The table below gives the formation energy, elastic constant C44, minimum optical phonon frequency and elastic constant C12 of 14 crystals of space group P3m1, calculated with PBE in CP2K 2026.2.

| crystal | formation energy (eV/atom) | C44 (GPa) | min. optical phonon at Γ (cm⁻¹) | C12 (GPa) |
|---|---|---|---|---|
| CdHg2Te2Se | -0.2922 | 11.14 | 19.1 | 29 |
| Cd2HgTe2S | -0.3845 | 11.73 | 20.7 | 29 |
| Cd2HgSeS2 | -0.4820 | 13.26 | 24.5 | 38 |
| ZnCdHgTe3 | -0.4635 | 13.47 | 24.3 | 27 |
| ZnCdHgS3 | -0.5320 | 17.40 | 30.8 | 40 |
| SiSn2Pb | 0.2194 | 17.91 | 23.2 | 27 |
| InAlSb2 | -0.1416 | 19.18 | 35.0 | 28 |
| ZnHgS2 | -0.4771 | 19.25 | 69.2 | 43 |
| MnZnSO | -1.0771 | 19.30 | 74.2 | 71 |
| Al2InSbP2 | -0.3361 | 29.14 | 47.4 | 37 |
| InBSbP | 0.1467 | 32.00 | 56.0 | 37 |
| InBP2 | 0.1553 | 40.12 | 80.3 | 49 |
| SiSnC2 | 0.4976 | 98.07 | 87.5 | 80 |
| B3SbAsP | 0.1067 | 102.85 | 104.6 | 47 |

Crystals with a higher minimum optical phonon frequency tend to have a higher elastic constant C44 as well. One departure from the tendency involves Cd2HgSeS2 and SiSn2Pb. Although Cd2HgSeS2 has the higher minimum optical phonon frequency of the two, at 24.5 cm⁻¹ against 23.2 cm⁻¹, its elastic constant C44 of 13.26 GPa is lower than the 17.91 GPa of SiSn2Pb. At 102.85 GPa, the elastic constant C44 of B3SbAsP is the highest in the table. The elastic constant C44 of CdHg2Te2Se, at 11.14 GPa, is the lowest.